Elastic constant C33, volume per atom and Young's modulus of crystals of space group R-3m, calculated values

The table below gives the elastic constant C33, volume per atom and Young's modulus of 13 crystals of space group R-3m, all calculated with SevenNet-0 in SevenNet 0.13.0.

| crystal | C33 (GPa) | volume per atom (Å³) | Young's modulus (GPa) |
|---|---|---|---|
| TlBiTe2 | 32.34 | 36.4 | 31.69 |
| Pb7Se3S4 | 61.82 | 28.4 | 55.03 |
| Co3RuSi8 | 221.72 | 13.4 | 37.98 |
| Fe2Co3Ni3 | 292.05 | 10.9 | 112.52 |
| ZrPbN2 | 204.02 | 15.2 | 136.19 |
| ScAuO2 | 365.34 | 14.3 | 89.27 |
| Sc3In2N5 | 299.63 | 12.0 | 208.88 |
| Co4NiSi10 | 190.24 | 12.9 | 42.15 |
| YAgF4 | 74.63 | 15.5 | 55.88 |
| Zr4HfC2O3 | 235.70 | 12.7 | 121.16 |
| Mg6ZnSe7 | 116.72 | 20.7 | 72.42 |
| NaBiO2 | 93.16 | 15.6 | 77.56 |
| Cu3AgO2 | 147.33 | 14.0 | 32.28 |

In most cases, the crystal with the higher elastic constant C33 has the smaller volume per atom. Compare ScAuO2 with Co4NiSi10: elastic constant C33 365.34 GPa against 190.24 GPa, volume per atom 14.3 Å³ against 12.9 Å³. The elastic constant C33 of ScAuO2 is higher, and still its volume per atom is larger.